Defect formation energy, maximum shift of a host atom and outward shift of the neighbours calculated for boron vacancies

Calculations with PBE in VASP provided the defect formation energy, maximum shift of a host atom and outward shift of the neighbours of the 10 boron vacancies listed here.

```
crystal,crystal structure,defect,defect formation energy (eV),max. shift of a host atom (Å),mean outward shift of neighbours (Å)
LiB2C4,Cmmm,"B vacancy, cell of 27 atoms",3.1,0.217,0.1
NbBO4,I4_1/amd,"B vacancy, cell of 35 atoms",10.7,0.087,0.1
B8PN7,Cm,"B vacancy (site 3 of 8), cell of 47 atoms",5.2,0.207,0.2
Ru2B3,P6_3/mmc,"B vacancy (3-fold site), cell of 39 atoms",1.1,0.074,-0.1
BAs,zinc blende,"B vacancy, cell of 53 atoms",2.0,0.028,0.0
MoB2,R-3m,"B vacancy (site 1 of 2), cell of 23 atoms",2.0,0.102,0.1
BP,I-4m2,"B vacancy, +1.6% biaxial strain in the (001) plane, cell of 31 atoms",3.1,0.051,0.0
LiGeB4,Pmmm,"B vacancy (site 1 of 2), cell of 23 atoms",1.1,0.486,0.3
TaWB2,R-3m,"B vacancy, cell of 27 atoms",0.3,0.067,0.1
LaB4C2,Amm2,"B vacancy (8-fold site), cell of 27 atoms",0.4,0.154,0.0
```

Crystals with a larger outward shift of the neighbours mostly have a larger maximum shift of a host atom as well. The B vacancy in TaWB2 and the B vacancy in LaB4C2 run against this tendency. The outward shift of the neighbours is 0.1 Å for the B vacancy in TaWB2 and 0.0 Å for the B vacancy in LaB4C2, but the maximum shift of a host atom of the B vacancy in TaWB2, 0.067 Å, is smaller than that of the B vacancy in LaB4C2, 0.154 Å. The comparison of the B vacancy in BAs with the B vacancy in Ru2B3 likewise departs from the trend: with a larger outward shift of the neighbours of 0.0 Å against -0.1 Å, the B vacancy in BAs still has a smaller maximum shift of a host atom, 0.028 Å compared with 0.074 Å. Of the crystals listed, the B vacancy in LiGeB4 has the largest maximum shift of a host atom (0.486 Å) and the B vacancy in BAs the smallest (0.028 Å). The defects carry no charge, and the pure elements serve as the reservoir for exchanged atoms in the energies.